Mean nearest-neighbour distance and surface energy of films with (11-20) faces, calculated values

We report the mean nearest-neighbour distance and surface energy of 9 films with (11-20) faces. Each value was calculated with MACE-MPA-0, as implemented in MACE.

| crystal | crystal structure | film | mean nearest-neighbour distance (Å) | surface energy (J/m²) |
|---|---|---|---|---|
| Al2O3(11-20) | R3m | 7.6 Å | 1.802 | 1.4 |
| InAlN2(11-20) | P3m1 | 5.0 Å | 1.913 | 1.5 |
| LiBiO3(11-20) | R-3c | 5.4 Å | 2.039 | 0.8 |
| InBP2(11-20) | P3m1 | 3.6 Å | 2.046 | 0.1 |
| La2LuYO6(11-20) | P3m1 | 5.7 Å | 2.197 | 1.1 |
| In2AsN(11-20) | P3m1 | 3.9 Å | 2.225 | 0.3 |
| CuIr(11-20) | WC type | 6.6 Å | 2.559 | 2.1 |
| NiPt(11-20) | R-3m | 9.5 Å | 2.563 | 2.1 |
| AgAu(11-20) | WC type | 7.3 Å | 2.828 | 0.8 |

The surface energy and the mean nearest-neighbour distance show no clear relation in this set. Values of the mean nearest-neighbour distance lie between 1.802 Å, for Al2O3(11-20), and 2.828 Å, for AgAu(11-20).